# Crystals of four elements: minimum optical phonon frequency and maximum zone-centre phonon frequency without LO shift

The following table gathers 13 crystals of four elements. For each of them, the minimum optical phonon frequency and maximum zone-centre phonon frequency without LO shift were obtained by calculation with PET-OMat-S in UPET.

| crystal | structure | min. optical phonon at Γ (cm⁻¹) | max. phonon at Γ, no LO shift (cm⁻¹) |
|---|---|---|---|
| InRe6GeC2 | P4/mmm | −118.1 | 812.25 |
| Ti2CrNiO6 | R3 | −123.7 | 667.99 |
| AlB3SbN3 | Cm | −77.9 | 1153.04 |
| CaZnIN | R3m | 51.9 | 335.50 |
| InCu3AgBi | P-6m2 | −51.3 | 169.25 |
| SbAsTe2Se | Imm2 | −65.0 | 174.28 |
| Cs2MnTlF6 | Fm-3m | −457.3 | 412.27 |
| HfCoPtSi2 | Cmme | 54.4 | 540.92 |
| TiTaNb2Ru8 | R3m | −75.8 | 297.96 |
| NaAg2BN2 | I4/mmm | −59.7 | 1647.69 |
| Zn3CdSO3 | Pm | 41.2 | 506.94 |
| TiCdSbN | P3m1 | 55.2 | 766.35 |
| CdRe6GeC2 | P4/mmm | −113.1 | 814.77 |

The minimum optical phonon frequency spans a range from −457.3 cm⁻¹ for Cs2MnTlF6 up to 55.2 cm⁻¹ for TiCdSbN. Between the maximum zone-centre phonon frequency without LO shift and the minimum optical phonon frequency no clear relation can be seen in this table. The reader should read any negative entry in the table as an imaginary frequency, and an imaginary frequency means that the structure, as given, is not stable.